This table presents the change in volume per atom, substitution energy and density of states near the Fermi level of 10 palladium-doped crystals. The values were computed with PBEsol using the unnamed plane-wave code.

| crystal | crystal structure | defect | change in volume (%) | substitution energy (eV) | DOS within 0.4 eV of the Fermi level (states/eV per atom) |
|---|---|---|---|---|---|
| CoMo3B3 | Cmcm | Pd-doped, cell of 42 atoms | 1.3 | 1.3 | 0.5 |
| Ni3Pt | Cu3Au type | Pd-doped, cell of 32 atoms | 1.2 | 0.3 | 1.5 |
| Ag3Pt | Cu3Au type | Pd-doped, cell of 32 atoms | 0.0 | -0.3 | 0.4 |
| MnFe3Ni2Pt2 | Pmmm | Pd-doped, cell of 32 atoms | -0.1 | 0.5 | 1.1 |
| VPt3 | I4/mmm | Pd-doped, cell of 32 atoms | -0.1 | 0.1 | 0.9 |
| CuPt7 | Fm-3m | Pd-doped, cell of 32 atoms | -0.1 | 0.0 | 1.2 |
| Pt2Si | P31m | Pd-doped, cell of 27 atoms | -0.2 | -0.4 | 0.2 |
| TiAu | P4/nmm | Pd-doped, cell of 32 atoms | -0.4 | -0.2 | 0.6 |
| Ti | hcp | Pd-doped, cell of 36 atoms | -0.6 | -0.9 | 1.3 |
| TiAu2 | I4/mmm | Pd-doped, cell of 27 atoms | -0.6 | -0.6 | 0.7 |

For the 3 crystals that contain titanium, the change in volume per atom averages -0.5 %. The other crystals have a mean value of 0.3 %. A larger change in volume per atom is usually accompanied by a higher substitution energy in this table. Not every pair follows the trend. Pd-doped Ag3Pt, whose change in volume per atom is larger than that of Pd-doped MnFe3Ni2Pt2 (0.0 % versus -0.1 %), has a substitution energy of -0.3 eV, which is lower than the 0.5 eV found for Pd-doped MnFe3Ni2Pt2.